### Crystals of space group R3m, calculated elastic constant C11, band gap, Debye temperature and elastic constant C44

Given below: elastic constant C11, band gap, Debye temperature and elastic constant C44 of 9 crystals of space group R3m. All values were calculated with PBEsol, using SIESTA.

\begin{tabular}{lrrrr}
\hline
crystal & C11 (GPa) & band gap (eV) & elastic Debye temperature (K) & C44 (GPa) \\
\hline
ZnCd3SeS3 & 100 & 1.2 & 221.44 & 15 \\
LiHO & 96 & 4.6 & 613.83 & 18 \\
SnTe & 88 & 0.0 & 227.02 & 52 \\
InAlSb2 & 86 & 0.4 & 233.15 & 22 \\
ScCdPS & 85 & 1.9 & 205.51 & 9 \\
MnCdSe2 & 78 & 0.3 & 175.83 & 11 \\
InCuTeS & 78 & 0.0 & 180.77 & 16 \\
NbCu3Te3Se & 70 & 0.8 & 213.24 & 21 \\
Cd2TeSe & 68 & 0.2 & 161.47 & 11 \\
\hline
\end{tabular}

Debye temperature and elastic constant C44 mostly rise together: a higher Debye temperature usually means a higher elastic constant C44. LiHO and SnTe go against this. LiHO has the higher Debye temperature (613.83 K against 227.02 K), yet its elastic constant C44 is lower: 18 GPa against 52 GPa. Average elastic constant C44 of the 4 crystals that contain cadmium: 12 GPa. Of the others: 26 GPa. PBEsol band gaps: usually smaller than measured.